Calculated outward shift of the neighbours, maximum atomic spin moment and maximum gap near the Fermi level of point defects in crystals that contain fluorine

Take 6 point defects in crystals that contain fluorine. Their outward shift of the neighbours, maximum atomic spin moment and maximum gap near the Fermi level, as listed below, were obtained from PBE calculations in GPAW 26.7.0.

```
crystal  crystal structure                                               defect  mean outward shift of neighbours (Å)  max. spin moment of an atom (μB)  max. gap near the Fermi level (eV)
CoNiF4                Cmmm                  Co-on-Ni antisite, cell of 24 atoms                                  0.02                             2.596                                 0.5
Na5AgF6               P2/m           Na vacancy (site 3 of 3), cell of 23 atoms                                  0.13                             0.307                                 2.9
CdF2              fluorite                         Cd vacancy, cell of 23 atoms                                  0.22                             0.113                                 3.4
RbF              rock salt                          F vacancy, cell of 31 atoms                                  0.09                             0.017                                 4.6
BaSrF4              Pmn2_1  F vacancy (next to 1 Ba and 2 Sr), cell of 23 atoms                                  0.05                             0.026                                 4.9
Rb2SnF6                P-3                         Rb vacancy, cell of 26 atoms                                  0.07                             0.055                                 5.4
```

The Cd vacancy in CdF2 has the largest outward shift of the neighbours here, 0.22 Å. The Co-on-Ni antisite in CoNiF4 has the smallest, 0.02 Å. Put the maximum atomic spin moment next to the outward shift of the neighbours. No clear pattern shows up in this set.